This table covers 8 crystals that contain gallium. Their formation energy, minimum direct gap and density were calculated with PBE using CP2K. Usually, volumes calculated with PBE are a little too large, so the densities are a little too low. Whether each of these crystals can actually be made is not shown by such calculations. Some of them exist only on paper.

<table>
<tr><th>crystal</th><th>formation energy (eV/atom)</th><th>minimum direct gap (eV)</th><th>density (g/cm³)</th></tr>
<tr><td>AlGaAg2Te4 (I-4)</td><td>-0.4103</td><td>0.47</td><td>5.4</td></tr>
<tr><td>Ga4Au4TeSe6S (Amm2)</td><td>-0.2206</td><td>0.59</td><td>4.6</td></tr>
<tr><td>Al2GaAs3 (I-4m2)</td><td>-0.4344</td><td>1.07</td><td>4.1</td></tr>
<tr><td>Al2Ga2Sb3As (P-4m2)</td><td>-0.1950</td><td>0.36</td><td>4.6</td></tr>
<tr><td>ScGaO3 (Cm)</td><td>-2.6014</td><td>2.81</td><td>4.4</td></tr>
<tr><td>Sc2GaInN4 (Pmm2)</td><td>-0.8104</td><td>1.68</td><td>5.9</td></tr>
<tr><td>Al2Ga2InAs5 (R3m)</td><td>-0.3797</td><td>0.15</td><td>4.5</td></tr>
<tr><td>Sc2AlGaN4 (Pm)</td><td>-1.2584</td><td>2.66</td><td>3.9</td></tr>
</table>

Of the crystals listed, Al2Ga2Sb3As has the highest formation energy, -0.1950 eV/atom, and ScGaO3 the lowest, -2.6014 eV/atom. The formation energy and the minimum direct gap mostly move in opposite directions in this table. Ga4Au4TeSe6S runs against this tendency: its formation energy of -0.2206 eV/atom is higher than that of AlGaAg2Te4 (-0.4103 eV/atom), yet its minimum direct gap, 0.59 eV, is larger than the 0.47 eV of AlGaAg2Te4.